**Ionisation energy, mean nearest-neighbour distance, electron affinity and surface energy of films that contain selenium**

For 12 films that contain selenium, the ionisation energy, mean nearest-neighbour distance, electron affinity and surface energy given below were calculated with PBEsol, using GPAW 26.7.0.

```
crystal            crystal structure    film  ionisation energy (eV)  mean nearest-neighbour distance (Å)  electron affinity (eV)  surface energy (J/m²)
CsKSe(110)              half-Heusler  14.2 Å                     3.4                               3.3704                     1.7                   0.19
Rb2Se3(110)                   Cmc2_1  12.5 Å                     3.9                               2.7837                     3.0                   0.18
Na2Se3(110)                   Cmc2_1   5.8 Å                     4.6                               2.6141                     3.3                   0.22
Sn2TeSe(11-20)                  R-3m   4.3 Å                     4.8                               2.7901                     3.8                   0.25
Ca2Ge2Te3Se3(010)                 Cm   7.2 Å                     4.9                               2.6539                     4.4                   0.26
Rb2CaHfSe4(010)                 C2/m   4.0 Å                     5.1                               2.8060                     2.6                   0.28
PdPtSe2S2(001)                P2_1/c   5.6 Å                     5.2                               2.2843                     4.5                   0.22
SnSeS(110)                    I4_1md   5.3 Å                     5.5                               2.5138                     4.7                   0.34
Cd3TeSeS(11-20)                 P3m1   8.7 Å                     5.6                               2.5647                     4.2                   0.28
CdSe(110)                zinc blende   6.4 Å                     5.6                               2.5852                     4.2                   0.37
CdHgSeS(11-20)                   R3m   8.5 Å                     5.6                               2.5162                     4.6                   0.28
ZnSe(10-10)                 wurtzite   3.5 Å                     5.7                               2.3672                     3.4                   0.32
```

The surface energy and the ionisation energy tend to increase together across the table. Although Ca2Ge2Te3Se3(010) has a higher surface energy than PdPtSe2S2(001) (0.26 J/m² and 0.22 J/m²), its ionisation energy of 4.9 eV is lower than the 5.2 eV of PdPtSe2S2(001). SnSeS(110) and Cd3TeSeS(11-20) also run counter to the tendency. Although SnSeS(110) has the higher surface energy, at 0.34 J/m² compared with 0.28 J/m², its ionisation energy of 5.5 eV is lower than the 5.6 eV of Cd3TeSeS(11-20). For the 3 crystals that contain cadmium, the surface energy averages 0.31 J/m². The remaining crystals average 0.25 J/m².